Listed are 8 point defects in crystals that contain germanium with their maximum shift of a host atom and outward shift of the neighbours, as calculated in UPET with PET-OMat-S.

| crystal | crystal structure | defect | max. shift of a host atom (Å) | mean outward shift of neighbours (Å) |
|---|---|---|---|---|
| Si4Ge3Sn2C3 | Pmm2 | C-on-Sn antisite, cell of 24 atoms | 0.57 | −0.56 |
| Si7Ge8Sn | Cm | Si vacancy (site 1 of 7), cell of 31 atoms | 0.54 | −0.26 |
| Si9Ge | I-4 | Si vacancy (site 2 of 3), cell of 39 atoms | 0.46 | −0.38 |
| Ge2Sb2Te5 | Cm | Sb-on-Te antisite (site 2 of 5), cell of 36 atoms | 0.25 | −0.04 |
| BaLi2GeS4 | I-42m | Ba vacancy, cell of 31 atoms | 0.14 | 0.04 |
| Ge4Te2SeS | Pm | Se-on-Te antisite (site 1 of 2), −1.5% biaxial strain in the (010) plane, cell of 32 atoms | 0.13 | −0.07 |
| WMoSi3Ge | Amm2 | W vacancy, cell of 35 atoms | 0.13 | −0.04 |
| SiGe6 | R-3m | Ge-on-Si antisite, cell of 56 atoms | 0.05 | 0.04 |

Where the maximum shift of a host atom was larger, the outward shift of the neighbours was mostly smaller. The comparison of the Sb-on-Te antisite in Ge2Sb2Te5 with the Se-on-Te antisite in Ge4Te2SeS ran the other way. With 0.25 Å against 0.13 Å, the Sb-on-Te antisite in Ge2Sb2Te5 had the larger maximum shift of a host atom, yet its outward shift of the neighbours of −0.04 Å was larger than the −0.07 Å of the Se-on-Te antisite in Ge4Te2SeS.